## C-axis phonon-limited resistivity at 300 K, volume per atom and density of states near the Fermi level across crystals of space group P-6m2

I ran PBEsol calculations in the unnamed plane-wave code on 6 crystals of space group P-6m2, and the table below collects their c-axis phonon-limited resistivity at 300 K, volume per atom and density of states near the Fermi level.

```
crystal  c-axis phonon-limited resistivity at 300 K (μΩ cm)  volume per atom (Å³)  DOS within 0.2 eV of the Fermi level (states/eV per atom)
PtRh3                                                 10.36                  14.0                                                        1.8
RhRu5                                                  8.63                  13.4                                                        0.9
InAg2Sb                                               19.89                  22.4                                                        0.3
InAu2Sb                                               19.01                  22.4                                                        0.3
InCu2Sb                                                9.85                  18.3                                                        0.3
Hf3TiN4                                               10.11                  10.9                                                        0.3
```

The highest c-axis phonon-limited resistivity at 300 K in the table belongs to InAg2Sb, at 19.89 μΩ cm, and the lowest to RhRu5, at 8.63 μΩ cm. I see a tendency for a higher c-axis phonon-limited resistivity at 300 K to go with a larger volume per atom. It is not without exceptions. Compare PtRh3 with InCu2Sb: PtRh3 has the higher c-axis phonon-limited resistivity at 300 K (10.36 μΩ cm versus 9.85 μΩ cm), but a volume per atom (14.0 Å³) that is smaller than that of InCu2Sb (18.3 Å³). The series InCu2Sb 9.85 μΩ cm, InAg2Sb 19.89 μΩ cm, InAu2Sb 19.01 μΩ cm varies a single element down its group. The c-axis phonon-limited resistivity at 300 K shows no steady trend.